This table lists 12 films with (11-20) faces. For each one it gives the minimum direct gap, ionisation energy and electron affinity. All values were calculated with RPBE in GPAW 26.7.0. We didn't relax the structures in this step. They'd been relaxed with PBE before.

| crystal | crystal structure | film | minimum direct gap (eV) | ionisation energy (eV) | electron affinity (eV) |
|---|---|---|---|---|---|
| HgCdSe2(11-20) | P3m1 | 6.6 Å | 1.4 | 5.625 | 4.2 |
| GaCuPCl(11-20) | R3m | 7.7 Å | 2.0 | 5.357 | 3.5 |
| TiSiC2(11-20) | P3m1 | 9.7 Å | 1.0 | 4.069 | 3.1 |
| InCuSeS(11-20) | R3m | 4.0 Å | 1.5 | 5.108 | 3.6 |
| InCuTe2(11-20) | P3m1 | 8.8 Å | 0.3 | 4.449 | 4.1 |
| GaAlN2(11-20) | P3m1 | 4.8 Å | 1.6 | 5.298 | 3.7 |
| Ge(11-20) | P6_3/mmc | 8.1 Å, H-capped | 1.6 | 4.520 | 3.0 |
| InAlN2(11-20) | – | 7 Å, Al at the surface | 1.1 | 5.344 | 4.2 |
| Li2ClF(11-20) | P3m1 | 14.2 Å | 5.6 | 7.290 | 1.7 |
| AlGaB2N4(11-20) | P3m1 | 4.3 Å | 1.6 | 4.819 | 3.2 |
| LaLu2YO6(11-20) | – | 8 Å, Y at the surface | 2.7 | 4.191 | 1.7 |
| Al2PN(11-20) | R3m | 6.9 Å | 1.4 | 5.219 | 3.8 |

The minimum direct gap runs from 0.3 eV for InCuTe2(11-20) up to 5.6 eV for Li2ClF(11-20). Put the minimum direct gap next to the electron affinity. Mostly, when one goes up, the other goes down. The trend isn't perfect. Compare GaAlN2(11-20) with TiSiC2(11-20). Minimum direct gap: 1.6 eV and 1.0 eV. Electron affinity: 3.7 eV and 3.1 eV. So GaAlN2(11-20) has the larger minimum direct gap, but its electron affinity is larger.